# Crystals that contain germanium: elastic constant C44 and elastic constant C11

Here we have 14 crystals that contain germanium. For each one, the elastic constant C44 and elastic constant C11 were calculated with PBEsol in the unnamed code.

```json
[
  {"crystal": "LiIn2Ge", "structure": "Heusler", "C44 (GPa)": 10, "C11 (GPa)": 34.0},
  {"crystal": "MgGeSbN", "structure": "P3m1", "C44 (GPa)": 8, "C11 (GPa)": 109.8},
  {"crystal": "ThGeSe", "structure": "I4/mmm", "C44 (GPa)": 55, "C11 (GPa)": 167.9},
  {"crystal": "ScCdGe", "structure": "P6_3mc", "C44 (GPa)": 51, "C11 (GPa)": 117.1},
  {"crystal": "TiRuGe", "structure": "P4/nmm", "C44 (GPa)": 26, "C11 (GPa)": 200.6},
  {"crystal": "BaAl2AuGe", "structure": "I4mm", "C44 (GPa)": 53, "C11 (GPa)": 110.6},
  {"crystal": "Mg2GeO4", "structure": "P-3m1", "C44 (GPa)": 63, "C11 (GPa)": 170.4},
  {"crystal": "HfTiGe2O8", "structure": "I-4", "C44 (GPa)": 54, "C11 (GPa)": 433.8},
  {"crystal": "TaIrGe", "structure": "half-Heusler", "C44 (GPa)": 101, "C11 (GPa)": 294.7},
  {"crystal": "Ni5GeAs", "structure": "P4/mmm", "C44 (GPa)": 98, "C11 (GPa)": 277.4},
  {"crystal": "Ge3Sn2C", "structure": "P3m1", "C44 (GPa)": 35, "C11 (GPa)": 118.8},
  {"crystal": "Si3Ge2Sn3", "structure": "R3m", "C44 (GPa)": 35, "C11 (GPa)": 113.6},
  {"crystal": "ZrNiGe", "structure": "P6_3mc", "C44 (GPa)": 106, "C11 (GPa)": 283.3},
  {"crystal": "Mn3Ge2Pb", "structure": "P6/mmm", "C44 (GPa)": 76, "C11 (GPa)": 263.3}
]
```

Now compare the elastic constant C44 with the elastic constant C11. Crystals whose elastic constant C44 is higher mostly have a higher elastic constant C11 too. This is a tendency, not a strict rule. Compare BaAl2AuGe with TiRuGe. The elastic constant C44 is 53 GPa for BaAl2AuGe and 26 GPa for TiRuGe. The elastic constant C11 is 110.6 GPa for BaAl2AuGe and 200.6 GPa for TiRuGe. So here the trend breaks, since the elastic constant C11 of BaAl2AuGe is lower. One more exception involves Ni5GeAs and HfTiGe2O8. On elastic constant C44, Ni5GeAs is ahead with the higher value: 98 GPa against 54 GPa. On elastic constant C11, though, Ni5GeAs comes out lower: 277.4 GPa against 433.8 GPa. Take BaAl2AuGe and HfTiGe2O8. The elastic constant C44 barely differs, 53 GPa versus 54 GPa. The elastic constant C11 does differ, 110.6 GPa versus 433.8 GPa.